Density, lattice parameter a and formation energy of crystals of space group I4/mmm that contain arsenic

Calculations with PBE in Quantum ESPRESSO provide the density, lattice parameter a and formation energy of the 20 crystals of space group I4/mmm that contain arsenic shown in the table below. The column of mean atomic mass is obtained from the formula of each crystal rather than from the calculations.

| crystal | density (g/cm³) | a (Å) | formation energy (eV/atom) | mean atomic mass (u) |
|---|---|---|---|---|
| BaSrAs | 4.7 | 4.9302 | -0.8238 | 100 |
| BaPd2As2 | 7.6 | 4.5327 | -0.7420 | 100 |
| SrPd2As2 | 7.3 | 4.4456 | -0.7527 | 90 |
| LiAu2As2 | 8.6 | 4.4410 | -0.0797 | 110 |
| BaYAs | 5.8 | 4.4378 | -0.6907 | 100 |
| BaMnBiAs | 6.8 | 4.4378 | -0.6230 | 119 |
| CaPd2As2 | 6.8 | 4.3609 | -0.7173 | 81 |
| LaPd2As2 | 8.3 | 4.3533 | -0.8916 | 100 |
| BaRu2As2 | 7.5 | 4.2006 | -0.6658 | 98 |
| BaNi2As2 | 6.6 | 4.1514 | -0.6446 | 81 |
| CaNi2As2 | 6.0 | 4.1031 | -0.6457 | 61 |
| CaFe2As2 | 6.0 | 3.9903 | -0.4995 | 60 |
| SrFe2As2 | 6.3 | 3.9718 | -0.5026 | 70 |
| BaCo2As2 | 6.8 | 3.9715 | -0.5776 | 81 |
| Bi4As | 10.3 | 3.8243 | 0.1795 | 182 |
| KFe2As2 | 5.0 | 3.7255 | -0.2663 | 60 |
| Pb4As | 10.1 | 3.7087 | 0.0428 | 181 |
| Sn4As | 6.9 | 3.6097 | 0.0871 | 110 |
| AsP4 | 3.7 | 3.4691 | 0.3841 | 40 |
| WAs2 | 9.8 | 3.1155 | 0.2277 | 111 |

At the extremes of the table are AsP4, whose formation energy of 0.3841 eV/atom is the highest formation energy listed, and LaPd2As2, whose formation energy of -0.8916 eV/atom is the lowest formation energy. In general, the formation energy decreases as the lattice parameter a increases, although the correspondence is not strict. One departure concerns LiAu2As2 and CaNi2As2. With a lattice parameter a of 4.4410 Å, LiAu2As2 exceeds CaNi2As2 (4.1031 Å), while its formation energy, at -0.0797 eV/atom, is higher than that of CaNi2As2, at -0.6457 eV/atom.